# Table of maximum zone-centre phonon frequency without LO shift, minimum optical phonon frequency and density for crystals of space group I-4 that contain oxygen

The following table gives maximum zone-centre phonon frequency without LO shift, minimum optical phonon frequency and density for 10 crystals of space group I-4 that contain oxygen. The values were obtained with MACE-MPA-0, as implemented in MACE.

```
crystal     max. phonon at Γ, no LO shift (cm⁻¹)  min. optical phonon at Γ (cm⁻¹)  density (g/cm³)
TiSiO4                                       964                            76.91             2.01
AlPO4                                       1085                           106.46             2.06
Ga2CdO4                                      678                            95.01             4.97
MgCu4O5                                      451                            81.42             5.05
SrCaHfNbO6                                   708                          -113.72             6.15
KLaZrHfO6                                    738                          -103.42             6.43
Zr2HfNbO8                                    651                            89.65             7.00
BaZrHfSnO6                                   747                           -95.16             7.06
HfGe2SnO8                                    741                           118.43             7.42
Hf2TaAlO8                                    795                            59.98             8.93
```

The highest density belongs to Hf2TaAlO8 (8.93 g/cm³). The lowest belongs to TiSiO4 (2.01 g/cm³). The minimum optical phonon frequency does not follow the density in any clear way here. A negative frequency in this table stands for an imaginary phonon mode, which shows that the structure as listed is not stable.